Below are 15 crystals that contain caesium. For each, the band gap and mean nearest-neighbour distance were calculated with PBEsol+D3, using SIESTA 5.4.2. Such calculations do not settle whether these crystals can all be made. Some have only been described on paper.

```
crystal            structure  band gap (eV)  mean nearest-neighbour distance (Å)
CsNaGeBr6              F-43m           0.00                                2.696
Cs2SnI6                Fm-3m           0.00                                3.136
CsKAgSbCl6             F-43m           1.07                                2.810
Cs2AgSbCl6             Fm-3m           1.10                                2.831
Cs2RbKS6                  Cm           1.27                                2.587
CsKS3                 Cmc2_1           1.28                                2.572
CsKNa2Se2              P-4m2           1.60                                3.206
CsNaSe          half-Heusler           1.62                                3.347
CsO                    P-62m           1.89                                2.187
CsCdF3      cubic perovskite           3.29                                2.407
CsPb2Cl5              I4/mcm           3.66                                2.932
Cs3BrCl2               P-3m1           4.68                                3.470
CsF                rock salt           5.45                                2.957
CsNaGeF6               F-43m           5.57                                2.030
Cs2SiF6                Fm-3m           7.53                                2.024
```

In this table, the mean nearest-neighbour distance and the band gap show no clear relation.